## Films that contain copper: work function and maximum atomic spin moment

Each row is one of 13 films that contain copper, and the columns give its work function and maximum atomic spin moment as calculated with PBE using SIESTA.

| crystal | crystal structure | film | work function (eV) | max. spin moment of an atom (μB) |
|---|---|---|---|---|
| MnCu(11-20) | R-3m | 7.7 Å | 3.6 | 4.08 |
| BaCoCuAs2(100) | I-4m2 | 4.1 Å | 4.1 | 0.22 |
| CoCu(11-20) | WC type | 5.0 Å | 4.1 | 1.88 |
| MnAlInCu(110) | P4mm | 6.3 Å | 4.2 | 3.41 |
| CuRh2(101) | I4/mcm | 7.3 Å | 4.2 | 0.00 |
| Ni2Cu5(11-20) | R-3m | 6.3 Å | 4.3 | 0.55 |
| CoCu2Ag(110) | P4/mmm | 3.8 Å | 4.3 | 1.83 |
| VAlCoCu(110) | P4mm | 5.9 Å | 4.3 | 0.00 |
| Fe3Ni5Cu2(110) | – | 9 Å, Cu at the surface | 4.4 | 2.85 |
| MnAlCoCu(110) | P4mm | 4.2 Å | 4.4 | 3.68 |
| AlFeCu6(111) | – | 8 Å, Fe at the surface | 4.6 | 3.09 |
| Co3Cu2(111) | – | 10 Å, Cu at the surface | 4.9 | 1.62 |
| Ni2Cu(111) | – | 12 Å, Cu at the surface | 5.0 | 0.65 |

In this table, maximum atomic spin moment and work function show no clear relation.